The table below lists the density and volume per atom of 14 crystals that contain carbon, calculated with PBEsol in VASP. The mean atomic mass needs no calculation, since the formula alone fixes it.

| crystal | structure | mean atomic mass (u) | density (g/cm³) | volume per atom (Å³) |
|---|---|---|---|---|
| Hf3C2 | R-3m | 111.9 | 12.8 | 14.56 |
| Ta4C3 | Pm-3m | 108.5 | 14.8 | 12.21 |
| Pd3PbC | Pm-3m | 107.7 | 11.9 | 15.05 |
| Nb2SnC | P6_3/mmc | 79.1 | 8.5 | 15.53 |
| HfC2 | I4/mmm | 67.5 | 10.1 | 11.13 |
| ZnAs2C | P-4m2 | 56.8 | 5.6 | 16.86 |
| Y2CF2 | P-3m1 | 45.6 | 5.3 | 14.39 |
| Ti3GeC2 | P6_3/mmc | 40.0 | 5.5 | 11.99 |
| YNi2B2C | I4/mmm | 40.0 | 6.3 | 10.56 |
| SrC2 | I4/mmm | 37.2 | 3.3 | 18.50 |
| RuCO3 | R-3c | 32.2 | 6.0 | 8.99 |
| CO2 | I-42d | 14.7 | 3.2 | 7.62 |
| NaC12 | P6/mmm | 12.9 | 2.2 | 9.57 |
| Be3C | I4/mmm | 9.8 | 2.4 | 6.89 |

The density ranges from 2.2 g/cm³ for NaC12 up to 14.8 g/cm³ for Ta4C3. Crystals with a higher density mostly have a higher mean atomic mass as well. RuCO3 and Y2CF2 go against this: RuCO3 has a density of 6.0 g/cm³ and Y2CF2 one of 5.3 g/cm³, but the mean atomic mass is 32.2 u for RuCO3 and 45.6 u for Y2CF2, so that of RuCO3 is lower. Although the atoms in Y2CF2 weigh more on average than those in RuCO3, Y2CF2 has the lower density. Each atom in Y2CF2 occupies 14.39 Å³, compared with 8.99 Å³ in RuCO3, and because density is mean atomic mass divided by volume per atom, the larger volume decides the matter.